Here we compare Fermi velocity, lattice parameter a and density for 15 crystals of the CsCl type. The values come from calculations with r2SCAN+SOC, run in the unnamed plane-wave code. The mean atomic mass is not a calculated result. It follows from the formula.

| crystal | mean atomic mass (u) | mean Fermi velocity (×10⁵ m/s) | a (Å) | density (g/cm³) |
|---|---|---|---|---|
| AlCo | 43.0 | 3.2 | 2.8234 | 6.338 |
| AlNi | 42.8 | 7.4 | 2.8634 | 6.060 |
| ZnCu | 64.5 | 14.0 | 2.9200 | 8.599 |
| AlCu | 45.3 | 9.1 | 2.9562 | 5.819 |
| AlRu | 64.0 | 5.7 | 2.9817 | 8.021 |
| VRu | 76.0 | 3.2 | 2.9862 | 9.479 |
| AlIr | 109.6 | 4.9 | 2.9928 | 13.579 |
| TiRu | 74.5 | 6.7 | 3.0670 | 8.573 |
| NbRu | 97.0 | 3.2 | 3.1588 | 10.219 |
| NbMo | 94.4 | 8.7 | 3.2194 | 9.398 |
| LaZn | 102.1 | 4.1 | 3.7548 | 6.408 |
| LaAl | 82.9 | 5.3 | 3.8108 | 4.977 |
| LaCd | 125.7 | 2.9 | 3.9313 | 6.869 |
| LaIn | 126.9 | 4.1 | 3.9573 | 6.798 |
| BaZn | 101.4 | 6.3 | 4.0793 | 4.959 |

As a rule, a higher mean atomic mass goes with a larger lattice parameter a. Some crystals may not follow it. AlIr goes against this. Its mean atomic mass is higher than that of LaAl, 109.6 u against 82.9 u. Yet its lattice parameter a is smaller: 2.9928 Å against 3.8108 Å.

At the top of the range is BaZn, with the largest lattice parameter a: 4.0793 Å. At the bottom is AlCo, with 2.8234 Å. A mean lattice parameter a of 3.8636 Å holds for the 4 crystals that contain lanthanum. The remaining crystals average 3.0953 Å.